I ran r2SCAN+SOC calculations in the unnamed code for 10 films that contain silicon, and the table gives the mean nearest-neighbour distance and work function that came out of them.

| crystal | crystal structure | film | mean nearest-neighbour distance (Å) | work function (eV) |
|---|---|---|---|---|
| BaSi2(10-11) | P6/mmm | 11.6 Å | 2.703 | 3.00 |
| Zr2WSi2(100) | P4/mbm | 6.7 Å | 2.588 | 3.87 |
| TiRu2Si(110) | Heusler | 6.3 Å | 2.524 | 4.41 |
| Ti2ReWSi2(10-10) | – | 8 Å, W at the surface | 2.490 | 4.60 |
| Ti2ReMoSi2(10-10) | – | 8 Å, Mo at the surface | 2.481 | 4.46 |
| TiReSi(10-10) | – | 8 Å, Re at the surface | 2.480 | 4.57 |
| YCu2Si2(100) | I4/mmm | 5.9 Å | 2.462 | 4.23 |
| Ti2CoReSi2(10-10) | – | 8 Å, Co at the surface | 2.405 | 4.23 |
| PdPtSi2(010) | Pmc2_1 | 18.0 Å | 2.404 | 4.83 |
| Si6GeC(11-20) | R3m | 5.5 Å | 2.163 | 5.08 |

As a tendency, the work function falls as the mean nearest-neighbour distance rises in this table. Ti2ReWSi2(10-10) and Ti2CoReSi2(10-10) go against this: with 2.490 Å against 2.405 Å, Ti2ReWSi2(10-10) has the larger mean nearest-neighbour distance, while its work function (4.60 eV) is larger than that of Ti2CoReSi2(10-10) (4.23 eV). A further exception is Ti2ReMoSi2(10-10). Its mean nearest-neighbour distance is larger than that of YCu2Si2(100) (2.481 Å against 2.462 Å), yet its work function is larger (4.46 eV against 4.23 eV). Of all the crystals here, Si6GeC(11-20) has the largest work function (5.08 eV), while BaSi2(10-11) has the smallest (3.00 eV).